Calculations with SevenNet-0 in SevenNet give the mean nearest-neighbour distance and surface energy of the 15 films with (100) faces that contain oxygen shown in the table.

```
crystal         crystal structure    film  mean nearest-neighbour distance (Å)  surface energy (J/m²)
NbSi2BiO8(100)              I-4m2  10.2 Å                               1.7351                    0.4
SiGeO4(100)                  Cmmm   6.1 Å                               1.7548                    0.8
TaAlO4(100)                  C2/m   5.8 Å                               1.8499                    0.6
TiO2(100)                I4_1/amd   7.5 Å                               1.8687                    0.5
HfTiO4(100)               P-42_1m   4.8 Å                               1.8708                    0.8
CsO2(100)                  I4/mmm   4.5 Å                               1.8784                    0.2
NbAlO4(100)                  C2/m  17.5 Å                               1.8805                    1.3
ZrTiO4(100)                 I-4m2   3.9 Å                               1.9231                    0.6
TaRuO4(100)                  Cmmm  12.8 Å                               1.9483                    1.2
Mg2SnO4(100)                 Pbam   5.2 Å                               1.9766                    1.4
NaNiO2(100)                  C2/m  10.1 Å                               2.0021                    1.0
BaSrHf2O6(100)              I-42m   8.7 Å                               2.1387                    1.2
CuBiSeO(100)               P4/nmm   7.8 Å                               2.3055                    0.3
Y2BiO2(100)                I4/mmm   9.7 Å                               2.3751                    0.6
Sr4Sb2O(100)               I4/mmm  12.5 Å                               2.8481                    0.5
```

Of all entries, Mg2SnO4(100) has the highest surface energy (1.4 J/m²) and CsO2(100) the lowest (0.2 J/m²). The mean nearest-neighbour distance and the surface energy show no clear relation in this table. For the 3 entries that contain bismuth, the surface energy averages 0.4 J/m². For all other entries it averages 0.8 J/m².